The table below lists the band gap and net spin moment per atom of 9 crystals that contain cobalt, as calculated with HSE06 in VASP. The structures on which these results rest had been relaxed with PBE beforehand. The mean atomic mass requires no calculation of the kind described above, since it is fixed by the formula.

| crystal | band gap (eV) | mean atomic mass (u) | net moment per atom (μB) |
|---|---|---|---|
| CoTe2 (Pnnm) | 0.00 | 104.7 | 0.33 |
| Sr2MnCoO5 (P4/mmm) | 0.00 | 41.0 | 0.67 |
| BaSrMnCoO5 (Pmmm) | 0.00 | 46.5 | 0.67 |
| CaCoO2 (P4/mmm) | 0.00 | 32.8 | 0.67 |
| CoCu2SnSe4 (C2) | 0.86 | 77.6 | 0.00 |
| Cd3CoSe2S2 (Amm2) | 1.86 | 77.3 | 0.38 |
| Co2WMoO8 (P2) | 2.56 | 43.8 | 0.50 |
| Li6CoO4 (P4_2/nmc) | 4.03 | 15.0 | 0.27 |
| CoCO3 (R-3c) | 4.59 | 23.8 | 0.00 |

In most cases, the crystals whose net spin moment per atom is larger are those whose band gap is smaller. The tendency does not hold in every case. Compare Co2WMoO8 and CoTe2: the former has the larger net spin moment per atom (0.50 μB against 0.33 μB), but its band gap is larger (2.56 eV against 0.00 eV). Grouping the table, we obtain a mean net spin moment per atom of 0.46 μB for the 6 crystals that contain oxygen and of 0.24 μB for all others.